## Calculated effective hole mass and minimum direct gap of crystals that contain niobium

Listed below are 7 crystals that contain niobium together with their effective hole mass and minimum direct gap, as calculated with PBE using Quantum ESPRESSO 7.5. Structural relaxation preceded these calculations and was performed with PBEsol. The mean atomic mass in the table is not a calculated result but follows directly from the chemical formula.

```
crystal    structure  hole mass (mₑ)  mean atomic mass (u)  minimum direct gap (eV)
Li2NbBiO6       Amm2             3.2                 41.18                      0.5
Ba2ScNbO6       Pmm2             1.6                 50.85                      1.4
YNbO4           Cmmm             2.3                 40.97                      2.5
Li2TaNbO6        R-3             1.8                 38.37                      3.1
Li2TaNbO6       Amm2             3.2                 38.37                      3.5
Li2TaNbO6         R3             2.1                 38.37                      3.6
LaYTaNbO8         P2             1.9                 52.47                      3.8
```

With 3.8 eV, the minimum direct gap of LaYTaNbO8 is the largest in the table. That of Li2NbBiO6, 0.5 eV, is the smallest. Here the minimum direct gap varies without clear regard to the mean atomic mass. Of the crystals in the table, 4 contain tantalum. Their mean minimum direct gap is 3.5 eV, against 1.5 eV for the others.